Each row of the table below is one of 9 crystals that contain iodine. The columns give the effective electron mass and formation energy, which we calculated with WC in SIESTA.

| crystal | electron mass (mₑ) | formation energy (eV/atom) |
|---|---|---|
| KNaHI (P4mm) | 0.4 | −0.90 |
| K3I2Br (P-3m1) | 0.4 | −1.83 |
| Na3I2Br (P-3m1) | 0.3 | −1.59 |
| Cs2IBr (Heusler) | 0.3 | −2.02 |
| InTl2I3 (Cmmm) | 0.3 | −0.79 |
| CaMgAsI (Pmm2) | 0.2 | −0.99 |
| CuAg3I4 (P-43m) | 0.2 | −0.34 |
| CuAuI2 (P3m1) | 0.1 | −0.05 |
| Zn2AsI (R3m) | 0.1 | −0.24 |

As a rule, a higher formation energy went along with a smaller effective electron mass in this table. The rule was a tendency, and it had exceptions. The trend did not hold for every pair. KNaHI had the higher formation energy (−0.90 eV/atom against −2.02 eV/atom), yet its effective electron mass (0.4 mₑ) was larger than that of Cs2IBr (0.3 mₑ). Of all the crystals, CuAuI2 had the highest formation energy (−0.05 eV/atom), while Cs2IBr had the lowest (−2.02 eV/atom).